The following table gives calculated values of maximum zone-centre phonon frequency without LO shift and minimum optical phonon frequency for 10 crystals that contain arsenic. All values were obtained with PET-OMat-S in UPET.

```
crystal    structure  max. phonon at Γ, no LO shift (cm⁻¹)  min. optical phonon at Γ (cm⁻¹)
BaFe2As2      I4/mmm                                 290.7                            87.61
Mn2AlAs3       P-6m2                                 275.7                            77.08
Al5As4P         Imm2                                 413.4                            76.61
Ga5SbAs4          Cm                                 248.5                            54.94
Ga4SbAs2P       Amm2                                 315.1                            43.44
YAlAsP           R3m                                 331.4                            40.41
CoRhAs         P-62m                                 286.4                            34.84
InTlAsI         Fmmm                                 202.6                           -26.89
ZnGa2As2        Cmmm                                 158.8                           -38.61
In3BAs2P2         Pm                                 550.6                           -89.58
```

- The minimum optical phonon frequency ranges from -89.58 cm⁻¹ for In3BAs2P2 to 87.61 cm⁻¹ for BaFe2As2.
- The maximum zone-centre phonon frequency without LO shift and the minimum optical phonon frequency show no discernible correlation here.
- A mean minimum optical phonon frequency of 64.70 cm⁻¹ is found for the 3 crystals that contain aluminium, as against 9.39 cm⁻¹ for the rest of the table.

Negative values in the table of phonon frequencies should be read as imaginary frequencies. Their presence shows that the structure, as given, is not stable.